The table below lists density, volume per atom, Young's modulus and bulk modulus for 11 crystals of three elements, all calculated with PET-MAD-S 1.6 in UPET 0.3.1.

| crystal | structure | density (g/cm³) | volume per atom (Å³) | Young's modulus (GPa) | bulk modulus (GPa) |
|---|---|---|---|---|---|
| Cs4SnS4 | P-43m | 3.7 | 38.370 | 22.4 | 14.9 |
| K4Se3S3 | P1 | 2.7 | 29.673 | 22.3 | 16.8 |
| Na3Ag2Cl5 | R-3m | 3.5 | 21.893 | 33.5 | 34.5 |
| CdSiBi2 | P3m1 | 6.7 | 34.588 | 21.9 | 37.6 |
| AlBP2 | P-4m2 | 2.6 | 15.776 | 185.8 | 102.2 |
| Zr2TaAu | Ama2 | 11.8 | 19.704 | 156.1 | 131.1 |
| TiV3Rh12 | Im-3m | 11.0 | 13.543 | 341.4 | 232.9 |
| HfTi2N3 | Immm | 8.5 | 10.317 | 353.3 | 237.1 |
| AlW3C2 | P6_3/mmc | 13.5 | 12.357 | 313.0 | 244.1 |
| ZrTa4C5 | C2/m | 12.7 | 11.466 | 371.4 | 248.6 |
| Nb2AlN3 | C2/m | 7.1 | 9.962 | 368.9 | 268.9 |

Volume per atom and Young's modulus tend to move in opposite directions here: where the volume per atom is larger, the Young's modulus is mostly lower. Not every pair follows it. For Cs4SnS4 the volume per atom is 38.370 Å³ and for K4Se3S3 it is 29.673 Å³, but the Young's modulus of Cs4SnS4 (22.4 GPa) is higher than that of K4Se3S3 (22.3 GPa). ZrTa4C5 comes out with the highest Young's modulus, 371.4 GPa. The lowest Young's modulus belongs to CdSiBi2, at 21.9 GPa.